Calculated change in volume per atom and distance to the site's neighbours, point defects in crystals that contain silicon

The table lists change in volume per atom and distance to the site's neighbours for 15 point defects in crystals that contain silicon. We compute all values with PET-OMAD-S in UPET 0.3.1.

\begin{tabular}{lrrrr}
\hline
crystal & crystal structure & defect & change in volume (\%) & mean distance to neighbours (Å) \\
\hline
TiWSi4 & F222 & Hf-doped, cell of 36 atoms & 1.163 & 2.83 \\
Si3Ge & R3m & 25\% As, +4.5\% biaxial strain in the (0001) plane & -0.399 & 2.51 \\
Si5Ge3 & Pmm2 & Ga-doped, cell of 32 atoms & 0.091 & 2.38 \\
Hf3Co2Si3 & Cmcm & 16.7\% Ti & -1.579 & 2.98 \\
SiGe4SnN8 & Pm & 6.25\% S & 3.457 & 2.31 \\
Ga4SiPb & R3m & Mg-doped, cell of 24 atoms & -1.425 & 2.87 \\
Si3Ge6Sn & R3m & Bi-doped, cell of 30 atoms & 2.707 & 2.72 \\
Si5Ge6Sn & Pmm2 & Sb-doped, cell of 24 atoms & 2.170 & 2.68 \\
LiRh2Si2 & P4/mbm & Sb-doped, cell of 30 atoms & 3.019 & 2.70 \\
ZnAg2SiO4 & Pc & Ge-doped, cell of 32 atoms & 1.387 & 1.77 \\
BaSi2 & P4\_332 & 6.25\% Ga & 0.583 & 2.48 \\
TaSiAs & P4/nmm & Al-doped, cell of 24 atoms & 0.681 & 2.58 \\
Co2NiSi6 & P-3m1 & 16.7\% In & 9.410 & 2.57 \\
SrSi2 & P4\_132 & 12.5\% Ba & 1.132 & 3.31 \\
TiSi & Cmmm & 25\% Ge & 2.621 & 2.74 \\
\hline
\end{tabular}

We find no clear link between the change in volume per atom and the distance to the site's neighbours for these crystals. The change in volume per atom is largest for Co2NiSi6 with 16.7% In (9.410 %) and smallest for Hf3Co2Si3 with 16.7% Ti (-1.579 %).